### Calculated lattice parameter c, electronic permittivity and static permittivity for crystals of space group I-42d

Here we look at 6 crystals of space group I-42d. The table shows their lattice parameter c, electronic permittivity and static permittivity. We calculated these values with r2SCAN+D4, using the unnamed plane-wave code.

| crystal | c (Å) | electronic relative permittivity | static relative permittivity |
|---|---|---|---|
| Ga2SiS | 11.1888 | 10.18 | 13.71 |
| AgGaS2 | 10.3309 | 6.25 | 8.89 |
| LiInSe2 | 11.7020 | 5.36 | 8.23 |
| LiGaSe2 | 10.7968 | 5.35 | 7.97 |
| LiGaS2 | 10.2473 | 4.59 | 7.25 |
| LiAlSe2 | 10.7373 | 4.59 | 6.86 |

In LiAlSe2 4.59, LiGaSe2 5.35, LiInSe2 5.36, the other elements stay the same. Only one element moves down a group. The electronic permittivity goes up at every step of this series. A pattern appears when we sort by electronic permittivity. As the electronic permittivity becomes higher, the static permittivity mostly becomes higher. Some crystals may break the pattern. Take the 3 crystals that contain sulfur. Their electronic permittivity averages 7.01. The other crystals average 5.10.